The table below lists the densities of states near the Fermi level of 12 crystals that contain lead, calculated with PBEsol in GPAW. The crystal structures had been relaxed with rev-vdW-DF2 beforehand. Unlike the other columns, the mean atomic mass came directly from the composition.

| crystal | structure | DOS within 0.2 eV of the Fermi level (states/eV per atom) | mean atomic mass (u) |
|---|---|---|---|
| PdPb2 | I4/mmm | 0.596 | 174 |
| WPbSe4 | P2/m | 0.346 | 118 |
| SnPbSbF | Amm2 | 0.417 | 117 |
| SiPb3C2 | P3m1 | 0.310 | 112 |
| SiPb4C3 | P3m1 | 0.305 | 112 |
| RePbSe2S2 | P3m1 | 0.768 | 103 |
| NiPb2N2 | I4/mmm | 0.713 | 100 |
| MnPb2N2 | I4/mmm | 0.246 | 99 |
| WPbSeS3 | P3m1 | 0.658 | 94 |
| SnPbPF | Amm2 | 0.242 | 94 |
| Pb3C5 | Cm | 0.222 | 85 |
| SiPbN2 | P-6m2 | 0.594 | 66 |

The highest density of states near the Fermi level in the table belonged to RePbSe2S2, at 0.768 states/eV per atom, and the lowest to Pb3C5, at 0.222 states/eV per atom. Sorting the entries by mean atomic mass did not bring any order into the density of states near the Fermi level. The 3 crystals that contain carbon had a mean density of states near the Fermi level of 0.279 states/eV per atom, the others one of 0.509 states/eV per atom.